Calculated Young's modulus, lattice parameter a, minimum optical phonon frequency and transverse speed of sound of crystals of space group P-6m2 that contain germanium

This table collects calculated Young's modulus, lattice parameter a, minimum optical phonon frequency and transverse speed of sound for 10 crystals of space group P-6m2 that contain germanium, obtained with PET-MAD-S 1.6 in UPET.

| crystal | Young's modulus (GPa) | a (Å) | min. optical phonon at Γ (cm⁻¹) | transverse speed of sound (km/s) |
|---|---|---|---|---|
| BaScGeH | 77.4 | 4.7046 | -134.6 | 2.60 |
| HfPt4Ge | 84.5 | 4.4935 | -34.4 | 1.30 |
| TaRuGe | 138.4 | 4.2600 | 36.7 | 1.97 |
| VRuGe | 129.4 | 4.1814 | 42.9 | 2.29 |
| BaAlGe | 87.5 | 4.3540 | 63.9 | 2.79 |
| SiGe | 121.7 | 3.9067 | 65.3 | 3.55 |
| NbRuGe | 168.2 | 4.2888 | 77.6 | 2.55 |
| Ti4InGeC2 | 227.2 | 3.1129 | 77.8 | 3.99 |
| RuMoGe | 216.2 | 4.2441 | 94.1 | 2.83 |
| W2SiGe | 350.6 | 3.1926 | 154.6 | 3.36 |

The highest minimum optical phonon frequency in the table belongs to W2SiGe (154.6 cm⁻¹), the lowest to BaScGeH (-134.6 cm⁻¹). As a tendency, the minimum optical phonon frequency grows with the Young's modulus across these crystals. Against this tendency, TaRuGe combines a higher Young's modulus than BaAlGe (138.4 GPa against 87.5 GPa) with a minimum optical phonon frequency that is lower (36.7 cm⁻¹ against 63.9 cm⁻¹). The series VRuGe 42.9 cm⁻¹, NbRuGe 77.6 cm⁻¹, TaRuGe 36.7 cm⁻¹ changes only one element, down its group, yet the minimum optical phonon frequency goes up at some steps and down at others. Entries with a negative sign represent imaginary phonon frequencies. Their presence means the structure, in this form, is not dynamically stable.